Each row is one of 16 films with (110) faces. The ionisation energy, electron affinity and band gap come from calculations with PW91. The program was GPAW 26.7.0. The geometries come from an earlier relaxation with PBEsol.

```json
[
  {"crystal": "Be3Te2O(110)", "crystal structure": "–", "film": "12 Å, O at the surface", "ionisation energy (eV)": 4.58, "electron affinity (eV)": 3.90, "band gap (eV)": 0.7},
  {"crystal": "ScAlGaN3(110)", "crystal structure": "I4mm", "film": "4.3 Å", "ionisation energy (eV)": 4.23, "electron affinity (eV)": 2.95, "band gap (eV)": 1.3},
  {"crystal": "Pb2SeS(110)", "crystal structure": "P4/mmm", "film": "12.0 Å", "ionisation energy (eV)": 4.39, "electron affinity (eV)": 3.45, "band gap (eV)": 0.9},
  {"crystal": "CdS(110)", "crystal structure": "zinc blende", "film": "8.3 Å", "ionisation energy (eV)": 6.03, "electron affinity (eV)": 4.35, "band gap (eV)": 1.7},
  {"crystal": "InP(110)", "crystal structure": "–", "film": "8 Å, P at the surface", "ionisation energy (eV)": 5.26, "electron affinity (eV)": 3.97, "band gap (eV)": 1.3},
  {"crystal": "BaCaTe2(110)", "crystal structure": "–", "film": "10 Å, Ca at the surface", "ionisation energy (eV)": 4.65, "electron affinity (eV)": 3.08, "band gap (eV)": 1.6},
  {"crystal": "BiVO4(110)", "crystal structure": "I4_1/amd", "film": "10.3 Å", "ionisation energy (eV)": 7.61, "electron affinity (eV)": 5.24, "band gap (eV)": 2.4},
  {"crystal": "BeTe(110)", "crystal structure": "–", "film": "12 Å, Te at the surface", "ionisation energy (eV)": 5.28, "electron affinity (eV)": 3.60, "band gap (eV)": 1.7},
  {"crystal": "InAlSb2(110)", "crystal structure": "I-42d", "film": "9.0 Å", "ionisation energy (eV)": 4.78, "electron affinity (eV)": 3.97, "band gap (eV)": 0.8},
  {"crystal": "Be3Te2S(110)", "crystal structure": "–", "film": "12 Å, S at the surface", "ionisation energy (eV)": 5.13, "electron affinity (eV)": 3.54, "band gap (eV)": 1.6},
  {"crystal": "In2AsP(110)", "crystal structure": "–", "film": "8 Å, As at the surface", "ionisation energy (eV)": 4.94, "electron affinity (eV)": 3.83, "band gap (eV)": 1.1},
  {"crystal": "Ga2InN3(110)", "crystal structure": "Cmc2_1", "film": "9.9 Å", "ionisation energy (eV)": 5.56, "electron affinity (eV)": 4.45, "band gap (eV)": 1.1},
  {"crystal": "In2PN(110)", "crystal structure": "–", "film": "8 Å, N at the surface", "ionisation energy (eV)": 4.87, "electron affinity (eV)": 4.65, "band gap (eV)": 0.2},
  {"crystal": "BN(110)", "crystal structure": "zinc blende", "film": "7.7 Å", "ionisation energy (eV)": 6.65, "electron affinity (eV)": 4.16, "band gap (eV)": 2.5},
  {"crystal": "HfTiO4(110)", "crystal structure": "I4_1md", "film": "4.7 Å", "ionisation energy (eV)": 7.89, "electron affinity (eV)": 4.13, "band gap (eV)": 3.8},
  {"crystal": "TaGaO4(110)", "crystal structure": "I4_1/amd", "film": "9.1 Å", "ionisation energy (eV)": 7.65, "electron affinity (eV)": 4.21, "band gap (eV)": 3.4}
]
```

The largest band gap belongs to HfTiO4(110), with 3.8 eV. The smallest band gap belongs to In2PN(110), with 0.2 eV. On the whole, a crystal with a larger band gap also has a higher ionisation energy. This is a tendency, not a law. Compare ScAlGaN3(110) and In2PN(110). ScAlGaN3(110) has the larger band gap, 1.3 eV against 0.2 eV. But its ionisation energy, 4.23 eV, is lower than the 4.87 eV of In2PN(110). BaCaTe2(110) and Ga2InN3(110) also break the pattern. BaCaTe2(110) has the larger band gap, at 1.6 eV against 1.1 eV. Yet its ionisation energy is lower: 4.65 eV against 5.56 eV. The mean band gap is 2.6 eV for the 4 crystals that contain oxygen, and 1.3 eV for the rest.